Defect formation energy and outward shift of the neighbours of point defects in crystals that contain nitrogen

Listed below are the defect formation energy and outward shift of the neighbours of 8 point defects in crystals that contain nitrogen, as calculated with SevenNet-0 in SevenNet.

| crystal | crystal structure | defect | defect formation energy (eV) | mean outward shift of neighbours (Å) |
|---|---|---|---|---|
| NbMoN2 | P-6m2 | Mo-on-Nb antisite, cell of 48 atoms | 0.306 | 0.00 |
| WN | WC type | N vacancy, cell of 35 atoms | 0.618 | -0.03 |
| WMoN2 | P6_3/mmc | W vacancy, cell of 31 atoms | 0.664 | -0.04 |
| HfN | NiAs type | Hf vacancy, cell of 35 atoms | 3.219 | 0.10 |
| ScIn3N4 | P4/mmm | In-on-Sc antisite, −3% biaxial strain in the (001) plane, cell of 32 atoms | 4.612 | 0.03 |
| Si2GeN4 | Imma | Si-on-N antisite (next to 1 Ge and 3 Si), cell of 28 atoms | 6.810 | 0.23 |
| GaIn3N4 | P-43m | Ga vacancy, cell of 31 atoms | 7.311 | 0.35 |
| AlN | – | N-on-Al antisite, sheet, cell of 32 atoms | 9.231 | -0.20 |

For these crystals, the defect formation energy and the outward shift of the neighbours appear to be unrelated. These are neutral defects. Their energies are calculated for atoms exchanged with the pure elements.